### Computed density of states near the Fermi level, surface energy and work function of films that contain nickel

Calculations with PBE in SIESTA gave the density of states near the Fermi level, surface energy and work function for 17 films that contain nickel, which are tabulated below.

| crystal | crystal structure | film | DOS within 0.2 eV of the Fermi level (states/eV per atom) | surface energy (J/m²) | work function (eV) |
|---|---|---|---|---|---|
| CoNiSiGe(001) | P2_1 | 13.8 Å | 0.50 | 1.1 | 4.333 |
| NiCu2Sn(001) | Cmcm | 6.5 Å | 0.56 | 1.2 | 4.459 |
| Al5Ni2Cu3(110) | P4/mmm | 8.3 Å | 0.36 | 1.3 | 4.473 |
| CoNi2Si6(001) | Immm | 11.4 Å | 0.24 | 1.4 | 4.735 |
| NiPdSi2(100) | Pmn2_1 | 6.8 Å | 0.43 | 1.6 | 4.490 |
| CoNiSi4(100) | P4/nmm | 5.7 Å | 0.51 | 1.6 | 4.709 |
| NiIrGe2(100) | Pmn2_1 | 5.4 Å | 0.53 | 1.7 | 4.495 |
| Ni2SiGe(010) | Pmn2_1 | 10.7 Å | 0.45 | 1.7 | 4.486 |
| NiIrSi2(110) | Pmc2_1 | 8.7 Å | 0.49 | 1.7 | 4.602 |
| Ni2Si(110) | antifluorite | 16.9 Å | 0.58 | 1.7 | 4.639 |
| NiCu4(001) | C2/m | 5.4 Å | 0.55 | 1.9 | 4.317 |
| Fe2NiPt(010) | C2/m | 8.0 Å | 0.95 | 2.3 | 4.014 |
| Fe4CoNi2(0001) | R-3m | 11.5 Å | 0.92 | 2.4 | 3.455 |
| CoNiSi(100) | Pmn2_1 | 5.5 Å | 1.22 | 2.5 | 4.653 |
| FeNi(101) | P4/mmm | 16.5 Å | 0.76 | 2.5 | 4.569 |
| NiIr(110) | P4/mmm | 15.1 Å | 1.50 | 3.0 | 4.787 |
| Ni4W(001) | I4/m | 5.3 Å | 1.11 | 3.1 | 4.270 |

The data showed a general tendency for the density of states near the Fermi level to be higher where the surface energy was higher. The tendency did not hold for Ni2SiGe(010) compared with NiCu2Sn(001): with a higher surface energy (1.7 J/m² against 1.2 J/m²), Ni2SiGe(010) had a lower density of states near the Fermi level, 0.45 states/eV per atom against 0.56 states/eV per atom. The calculations placed NiIr(110) at the top of the range in density of states near the Fermi level, with 1.50 states/eV per atom, and CoNi2Si6(001) at the bottom, with 0.24 states/eV per atom.